VASP was used with PBE to calculate maximum atomic spin moment and volume per atom. The calculations cover 9 crystals that contain manganese. The table below gives the results.

```
crystal,max. spin moment of an atom (μB),volume per atom (Å³)
MgMnTe2 (P-3m1),4.26,25.78
MnPb (P2_13),3.65,21.63
Mg2Mn2As (Fmm2),2.93,18.01
Mn5CuAu4 (Imma),3.86,15.89
Ta2Nb4Mn6Ni (R-3m),0.00,14.20
MgMnGe2N4 (Cm),4.17,13.58
Mn3Mo3C (Fd-3m),0.73,12.20
MnNiSi (Pnma),2.72,11.90
Zr2MnB10 (Pbam),0.00,9.79
```

Sorting by maximum atomic spin moment gives a rough picture of the volume per atom. Crystals with a larger maximum atomic spin moment mostly also have a larger volume per atom. The tendency does not hold for every pair. For MgMnGe2N4, the maximum atomic spin moment is larger than for Mg2Mn2As (4.17 μB and 2.93 μB), but the volume per atom is smaller (13.58 Å³ and 18.01 Å³).